The table lists the density, formation energy and lattice parameter a of 10 crystals of space group I4mm that contain nitrogen, calculated with LDA in VASP 6.6.1. The mean atomic mass column follows directly from each formula.

```
crystal      mean atomic mass (u)  density (g/cm³)  formation energy (eV/atom)   a (Å)
Ti2VC2N                      30.8             5.60                     -1.2104  2.9482
Ti2NbC2N                     37.8             6.30                     -1.2474  3.0450
HfTi2N2O                     53.0             8.84                     -2.3882  3.0478
HfTi2C2N                     52.0             8.34                     -1.3379  3.0948
YSc2Al2N5                    30.3             4.66                     -1.7458  3.1114
YSc2Ga2N5                    38.8             5.77                     -1.3510  3.1366
Zr2Hf2TiN5                   65.7             9.93                     -2.1709  3.1468
YSc2In2N5                    47.8             6.54                     -1.2867  3.2512
Ta2NbW5C2N6                  92.6            15.12                     -0.6041  4.2094
Ta2Nb5WC2N6                  69.9            11.14                     -1.0763  4.3339
```

Where the lattice parameter a is larger, the mean atomic mass is mostly higher too. The tendency fails for YSc2Ga2N5 and HfTi2N2O. Although YSc2Ga2N5 has the larger lattice parameter a (3.1366 Å against 3.0478 Å), its mean atomic mass is lower (38.8 u against 53.0 u). Going down the group, each step raises the lattice parameter a: YSc2Al2N5 3.1114 Å, YSc2Ga2N5 3.1366 Å, YSc2In2N5 3.2512 Å.

Volumes from LDA tend to be slightly too small, which makes the densities slightly too high.